**Crystals of space group Pnnm: band gaps**

For 6 crystals of space group Pnnm, I calculated band gaps with TASK in GPAW 26.7.0, and the table collects them. Before these runs, all structures were relaxed with PBEsol. Unlike the other columns, the mean atomic mass follows from the formula alone.

\begin{tabular}{lrr}
\hline
crystal & mean atomic mass (u) & band gap (eV) \\
\hline
AlS & 29.52 & 2.795 \\
AlGaCu2O4 & 35.97 & 2.263 \\
InS & 73.44 & 1.786 \\
FeS2 & 39.99 & 1.272 \\
RuSe2 & 86.34 & 0.848 \\
FeSe2 & 71.26 & 0.837 \\
\hline
\end{tabular}

Of all entries, AlS shows the largest band gap, 2.795 eV, and FeSe2 the smallest, 0.837 eV. In general, a larger band gap goes with a lower mean atomic mass in this table. Not every crystal follows the trend. For InS the band gap is 1.786 eV, larger than the 1.272 eV of FeS2, and still its mean atomic mass (73.44 u) is higher than that of FeS2 (39.99 u).